Computed shear modulus and elastic constant C12 of selected crystals of two elements

The table below lists the shear modulus and elastic constant C12 of 7 crystals of two elements, calculated with revPBE+D3 in SIESTA.

| crystal | shear modulus (GPa) | C12 (GPa) |
|---|---|---|
| InTe (P-6m2) | 16.10 | 25 |
| Sb2S3 (R-3m) | 25.44 | 26 |
| InSe (P-6m2) | 16.43 | 25 |
| CaCl2 (fluorite) | 13.79 | 15 |
| MgBr2 (R-3m) | 16.35 | 21 |
| MgI2 (R-3m) | 14.03 | 17 |
| MgCl2 (R-3m) | 15.45 | 18 |

The shear modulus and the elastic constant C12 tend to rise together: a higher shear modulus usually comes with a higher elastic constant C12. Not every pair follows the pattern. For MgBr2 and InTe, the shear moduli are 16.35 GPa and 16.10 GPa, so MgBr2 has the higher shear modulus, yet the elastic constants C12 are 21 GPa and 25 GPa, and the elastic constant C12 of MgBr2 is the lower one. Among the 3 crystals that contain magnesium, the elastic constant C12 averages 19 GPa, while the others average 23 GPa.